Crystals that contain oxygen: calculated shear modulus and bulk modulus

Table 1 gives calculated values of shear modulus and bulk modulus for 12 crystals that contain oxygen. The calculations used MACE-MPA-0 and were run in MACE 0.3.16. The mean atomic mass requires no calculation beyond the formula of each crystal.

\begin{tabular}{lrrrr}
\hline
crystal & structure & shear modulus (GPa) & bulk modulus (GPa) & mean atomic mass (u) \\
\hline
NaLiB2O4 & C2 & 83.8 & 150 & 14 \\
Ti5NbO10 & Amm2 & 32.7 & 141 & 31 \\
KSrZrNbO6 & P4/nmm & 78.8 & 153 & 41 \\
Ag2ReMoO6 & R-3 & 59.5 & 150 & 59 \\
MgNiO2 & P-3m1 & 105.6 & 169 & 29 \\
Hf2TiWO8 & C222 & 44.2 & 155 & 60 \\
SiGeSO3 & P1 & 23.9 & 30 & 30 \\
Zr2CO & R-3m & 101.3 & 224 & 53 \\
CaPbO2 & Pmma & 23.9 & 47 & 70 \\
Zn4CdO5 & R3m & 33.7 & 115 & 45 \\
ScTaO4 & Pnc2 & 70.3 & 161 & 48 \\
LuYSi2O7 & C2/c & 63.7 & 144 & 39 \\
\hline
\end{tabular}

Crystals with a higher shear modulus tend to have a higher bulk modulus. The trend does not hold for NaLiB2O4 relative to Hf2TiWO8. The shear modulus is higher for NaLiB2O4 (83.8 GPa) than for Hf2TiWO8 (44.2 GPa). The bulk modulus of NaLiB2O4 (150 GPa) is nonetheless lower than that of Hf2TiWO8 (155 GPa). At 224 GPa, the bulk modulus of Zr2CO is the highest in the set. At 30 GPa, that of SiGeSO3 is the lowest.